The following 16 crystals that contain gallium were calculated with r2SCAN, using VASP. For each crystal the table shows the band gap and volume per atom.

```
crystal              band gap (eV)  volume per atom (Å³)
GaInO3 (R3c)                   2.4                11.060
Mn2Ga (I4/mmm)                 0.0                11.396
GaInCu2O4 (Imm2)               0.8                12.342
ScGaN2 (R3m)                   2.5                13.008
GaPt6SiGe (P-6)                0.0                15.102
TaGa6W (C2/m)                  0.0                15.297
Nb12Al2GaSn (Fm-3)             0.0                17.626
LaGa3Pd2 (P6/mmm)              0.0                18.337
Sc5GaP6 (P4/mmm)               0.0                18.705
Ga2InP3 (Cm)                   1.5                21.906
GaIn3Se4 (Cmmm)                0.0                24.442
GaIn4P5 (Imm2)                 1.1                24.552
Ga5Sb4N (Imm2)                 0.0                24.586
Sr4AlGa3Ge4 (P-6m2)            0.0                25.007
GaIn5Sb5As (Cm)                0.0                33.019
GaInHgTe4 (I-4)                0.8                34.133
```

The volume per atom and the band gap do not appear to be related in any clear way for these crystals. Compare GaIn3Se4 and GaIn4P5. Their volumes per atom are almost equal, 24.442 Å³ and 24.552 Å³, while the band gap is 0.0 eV for GaIn3Se4 and 1.1 eV for GaIn4P5. The volume per atom is largest for GaInHgTe4 (34.133 Å³) and smallest for GaInO3 (11.060 Å³). Keep in mind that these calculations say nothing about whether each crystal can be made. Some of them are known only from calculations.